The formation energy and net spin moment per atom shown below were computed for 13 crystals that contain titanium using PBEsol in the unnamed plane-wave code.

\begin{tabular}{lrr}
\hline
crystal & formation energy (eV/atom) & net moment per atom (μB) \\
\hline
ZrTi5CrN7 (I4mm) & -1.6841 & 0.150 \\
BaTiGa4 (P6/mmm) & -0.3356 & 0.197 \\
TiTa2NbCo8 (P3m1) & -0.2649 & 0.267 \\
TiPtSi (half-Heusler) & -0.6405 & 0.068 \\
Ti3CrCN3 (Cm) & -1.3665 & 0.195 \\
HfTiMo2O8 (P2/m) & -2.5074 & 0.333 \\
Ti2Ta3N5 (P-6m2) & -1.4364 & 0.078 \\
Ti2CrN3 (C2/c) & -1.4530 & 0.269 \\
TiMnFeO5 (Amm2) & -2.0375 & 0.000 \\
TiGa2 (P6/mmm) & -0.3419 & 0.115 \\
Cs4Ti2S5 (Cm) & -1.1567 & 0.000 \\
LiTi2 (P6\_3/mmc) & 0.4248 & 0.394 \\
HfTi3CrN5 (I4mm) & -1.6108 & 0.235 \\
\hline
\end{tabular}

There is no evident connection here between the formation energy and the net spin moment per atom. The crystals Ti2Ta3N5 and Ti2CrN3 have nearly the same formation energy, -1.4364 eV/atom and -1.4530 eV/atom, yet their net spin moments per atom differ clearly, at 0.078 μB and 0.269 μB.